For 16 crystals that contain titanium, the densities of states near the Fermi level were computed with VASP using SCAN. The values are collected in the table below. For the structures themselves, a prior relaxation with PBEsol was used. Only the mean atomic mass is independent of the calculations. It is obtained from the formula of each crystal.

```
crystal             mean atomic mass (u)  DOS within 0.2 eV of the Fermi level (states/eV per atom)
Hf3TiAlSi3 (Pm)                       87                                                       0.40
Ti4Ni3Ir (P4/mmm)                     70                                                       1.14
HfTi3N2 (Amm2)                        58                                                       0.44
HfTi3N4 (R-3m)                        47                                                       0.38
Ti3Pb2S2 (R-3m)                       89                                                       0.76
TiAl2 (Cmmm)                          34                                                       0.40
TiCoSi (P-62m)                        45                                                       0.64
TiB2 (P6/mmm)                         23                                                       0.12
Ti3Bi (P6_3/mmc)                      88                                                       1.40
Ti2ZnPd (P4/mmm)                      67                                                       0.94
TiIrGe2 (Pmn2_1)                      96                                                       0.56
Ti4Au3Ir (P4/mmm)                    122                                                       1.27
HfTi4CN4 (Imm2)                       44                                                       0.35
TiCo2Mo (Cmmm)                        65                                                       0.95
HfTi2NbSi4 (Pmmm)                     60                                                       0.50
TiTaNb2N4 (P4/mmm)                    59                                                       0.44
```

A higher mean atomic mass generally goes along with a higher density of states near the Fermi level in this table. A comparison of Hf3TiAlSi3 with TiCoSi runs the other way. With 87 u against 45 u, the mean atomic mass of Hf3TiAlSi3 is higher, while its density of states near the Fermi level, 0.40 states/eV per atom against 0.64 states/eV per atom, is lower. Another departure concerns TiIrGe2, whose mean atomic mass of 96 u is higher than the 70 u of Ti4Ni3Ir. Even so, the density of states near the Fermi level of TiIrGe2 (0.56 states/eV per atom) is lower than that of Ti4Ni3Ir (1.14 states/eV per atom). Averaged over the 3 crystals that contain iridium, the density of states near the Fermi level is 0.99 states/eV per atom, whereas the others average 0.59 states/eV per atom. Between Ti3Pb2S2 and Ti3Bi, the mean atomic mass hardly differs (89 u compared with 88 u), while the density of states near the Fermi level differs markedly (0.76 states/eV per atom compared with 1.40 states/eV per atom). The highest density of states near the Fermi level in the table, 1.40 states/eV per atom, belongs to Ti3Bi, whereas TiB2 has the lowest, 0.12 states/eV per atom.